Table of electron affinity, ionisation energy, minimum direct gap and mean nearest-neighbour distance for films with (100) faces that contain oxygen

For 8 films with (100) faces that contain oxygen, the electron affinity, ionisation energy, minimum direct gap and mean nearest-neighbour distance below were calculated with PBE in the unnamed plane-wave code.

| crystal | crystal structure | film | electron affinity (eV) | ionisation energy (eV) | minimum direct gap (eV) | mean nearest-neighbour distance (Å) |
|---|---|---|---|---|---|---|
| ZrSO(100) | P4/nmm | 14.4 Å | 4.60 | 5.891 | 1.29 | 2.328 |
| BaZrO3(100) | I4/mcm | 6.0 Å | 1.25 | 4.722 | 3.55 | 2.129 |
| Na3BiO4(100) | I-42m | 13.1 Å | 5.13 | 5.850 | 0.72 | 2.116 |
| Sr2ZrTiO6(100) | I4/m | 11.4 Å | 3.05 | 6.027 | 2.98 | 2.057 |
| ZrO2(100) | Pca2_1 | 13.3 Å | 3.55 | 7.192 | 3.64 | 2.028 |
| Li2GeO3(100) | Cmc2_1 | 14.5 Å | 2.61 | 6.242 | 3.64 | 1.815 |
| Al2O3(100) | C2/m | 11.6 Å | 2.61 | 6.932 | 4.44 | 1.800 |
| TaVO5(100) | Pmn2_1 | 3.8 Å | 4.72 | 6.947 | 2.23 | 1.760 |

Na3BiO4(100) has the largest electron affinity in the table (5.13 eV), and BaZrO3(100) has the smallest (1.25 eV). Where the minimum direct gap is larger, the electron affinity is mostly smaller. ZrO2(100) runs against this: its minimum direct gap is larger than that of BaZrO3(100) (3.64 eV against 3.55 eV), but its electron affinity is larger (3.55 eV against 1.25 eV).